In this round I calculated net spin moment per atom and formation energy for 8 crystals of space group Amm2 that contain platinum using GPAW 26.7.0 with PBEsol, and I list the values here. Mean atomic masses follow from the formulas alone. They are not output of the calculations.

```
crystal       net moment per atom (μB)  mean atomic mass (u)  formation energy (eV/atom)
Mn2Fe5Pt                          1.92                 73.02                      0.0830
Fe5Co2Pd2Pt                       1.85                 80.50                      0.0226
MnFe3Co2Pt2                       1.89                 91.31                     -0.0343
MnFeNi9Pt                         0.96                 69.51                     -0.0593
MnFe3CoNiPt2                      1.79                 91.28                     -0.0595
FePtB2                            0.29                 68.14                     -0.1479
Co3PtRu2Si3                       0.47                 73.14                     -0.2777
YFeNi2Pt2                         0.59                108.72                     -0.4805
```

Broadly, a crystal with a larger net spin moment per atom also has a higher formation energy in these results. The trend fails for YFeNi2Pt2 and FePtB2. YFeNi2Pt2 leads in net spin moment per atom, 0.59 μB to 0.29 μB, and yet its formation energy of -0.4805 eV/atom is lower than the -0.1479 eV/atom of FePtB2. The 4 crystals that contain manganese have a mean formation energy of -0.0175 eV/atom, while the others average -0.2209 eV/atom.